# Calculated shear modulus, Debye temperature and bulk modulus for crystals that contain lithium

The following table gives calculated values of shear modulus, Debye temperature and bulk modulus for 9 crystals that contain lithium. All calculations used PET-OMat-S and were run in UPET.

| crystal | structure | shear modulus (GPa) | elastic Debye temperature (K) | bulk modulus (GPa) |
|---|---|---|---|---|
| Li3InCo2O6 | C2/m | 53.93 | 508.64 | 116.95 |
| Li2CoCuO4 | I-4m2 | 73.91 | 630.06 | 114.22 |
| Li8V2SbAsO12 | C2 | 48.66 | 546.62 | 93.90 |
| NaLiTaO2 | P3m1 | 33.45 | 328.07 | 80.03 |
| Li2Ga2SiGe | P-4m2 | 40.94 | 405.05 | 61.25 |
| LiAl3 | Cu3Au type | 31.34 | 488.63 | 57.02 |
| Li2In5Ag | I4/mmm | 14.51 | 177.36 | 39.49 |
| LiAlTe2 | I-42d | 13.37 | 196.18 | 27.99 |
| Li3VS4 | P-43m | 5.48 | 208.58 | 11.80 |

- Of all entries, Li2CoCuO4 has the highest Debye temperature (630.06 K) and Li2In5Ag the lowest (177.36 K).
- A higher Debye temperature mostly goes with a higher shear modulus in this table.
- The trend does not hold for every pair. Li3VS4 has the higher Debye temperature (208.58 K against 177.36 K), yet its shear modulus is lower than that of Li2In5Ag (5.48 GPa against 14.51 GPa).
- The 4 crystals that contain oxygen have a mean Debye temperature of 503.35 K. The others have a mean of 295.16 K.

These results say nothing about whether each crystal can be made, and some of the crystals are known only from calculations.